Band gap, density and lattice parameter a across crystals with the zinc-blende structure

For 14 crystals with the zinc-blende structure, we calculated the band gap, density and lattice parameter a with vdW-DF-cx in VASP, and the results are gathered in the table below. The mean atomic mass follows from the formula and does not depend on the calculations.

| crystal | band gap (eV) | mean atomic mass (u) | density (g/cm³) | a (Å) |
|---|---|---|---|---|
| WN | 0.000 | 99 | 13.148 | 4.6408 |
| HfN | 0.000 | 96 | 11.045 | 4.8737 |
| HfC | 0.203 | 95 | 10.071 | 5.0085 |
| HgTe | 0.000 | 164 | 7.779 | 6.5440 |
| GaN | 1.727 | 42 | 6.082 | 4.5051 |
| CdSe | 0.470 | 96 | 5.560 | 6.1146 |
| GaSb | 0.000 | 96 | 5.515 | 6.1326 |
| GaAs | 0.353 | 72 | 5.244 | 5.6797 |
| SnSb | 0.000 | 120 | 5.083 | 6.7987 |
| InP | 0.535 | 73 | 4.724 | 5.8964 |
| SiSn | 0.463 | 73 | 4.450 | 6.0286 |
| GaP | 1.526 | 50 | 4.132 | 5.4497 |
| TiC | 0.380 | 30 | 3.831 | 4.6997 |
| SiC | 1.319 | 20 | 3.194 | 4.3686 |

There is a general tendency for the mean atomic mass to be higher in crystals whose density is higher. An exception appears with HfC and SnSb. The mean atomic mass of HfC is lower (95 u, against 120 u for SnSb), even though HfC has the higher density (10.071 g/cm³, against 5.083 g/cm³). The lower density of SnSb comes entirely from the space its atoms occupy. Its volume per atom is 39.3 Å³, whereas for HfC it is 15.7 Å³, and this difference is large enough to offset the heavier atoms of SnSb.